This entry collects electron affinity, surface energy, ionisation energy and minimum direct gap of 8 films with (110) faces. We calculated everything with AM05, using SIESTA 5.4.2.

| crystal | crystal structure | film | electron affinity (eV) | surface energy (J/m²) | ionisation energy (eV) | minimum direct gap (eV) |
|---|---|---|---|---|---|---|
| InN(110) | zinc blende | 5.4 Å | 4.4 | 1.40 | 5.087 | 0.907 |
| ZrNF(110) | half-Heusler | 5.5 Å | 2.2 | 1.18 | 4.649 | 2.538 |
| YSc2N3(110) | I4/mmm | 4.6 Å | 2.4 | 1.12 | 2.626 | 0.259 |
| ZnSnSb2(110) | I-42d | 8.8 Å | 4.3 | 0.52 | 4.418 | 0.662 |
| ZnCl2(110) | I-42d | 8.3 Å | 3.7 | 0.25 | 7.528 | 3.874 |
| NaBr(110) | rock salt | 4.2 Å | 1.6 | 0.22 | 6.013 | 4.386 |
| RbNaHI(110) | P4mm | 6.1 Å | 0.6 | 0.09 | 4.206 | 3.634 |
| Li2ClF(110) | P4/mmm | 7.1 Å | 0.5 | -0.04 | 7.143 | 6.692 |

Roughly speaking, surface energy follows electron affinity: a larger electron affinity mostly goes with a higher surface energy. Compare ZnSnSb2(110) with ZrNF(110): electron affinity is 4.3 eV and 2.2 eV, surface energy is 0.52 J/m² and 1.18 J/m². So ZnSnSb2(110) has the larger electron affinity but the lower surface energy.